Table of volume per atom and density for crystals that contain antimony

This table reports calculated volume per atom and density for 6 crystals that contain antimony. The calculations were made with r2SCAN in GPAW 26.7.0.

| crystal | volume per atom (Å³) | density (g/cm³) |
|---|---|---|
| Ga4SbAs3 (Amm2) | 24.324 | 5.3 |
| AlGa2Sb2As (Imm2) | 26.801 | 5.0 |
| In2SbAs (P4/mmm) | 25.545 | 6.9 |
| MgAlSbTe (R3m) | 31.442 | 4.0 |
| PtSb (rock salt) | 20.828 | 12.6 |
| Al5InSb6 (Pm) | 30.205 | 4.5 |

- Where one crystal has a larger volume per atom than another, its density is in most cases lower.
- In2SbAs does not fit this tendency: its volume per atom is larger than that of Ga4SbAs3 (25.545 Å³ against 24.324 Å³), yet its density is higher (6.9 g/cm³ against 5.3 g/cm³).
- In2SbAs has a larger volume per atom than Ga4SbAs3 but is still denser, since its atoms are heavier on average (106.58 u against 78.18 u).
- At 31.442 Å³, the volume per atom of MgAlSbTe is the largest in the set. The smallest volume per atom belongs to PtSb, with 20.828 Å³.
- Taking the 3 crystals that contain aluminium as a group, I obtain a mean volume per atom of 29.483 Å³, against 23.566 Å³ for all other entries.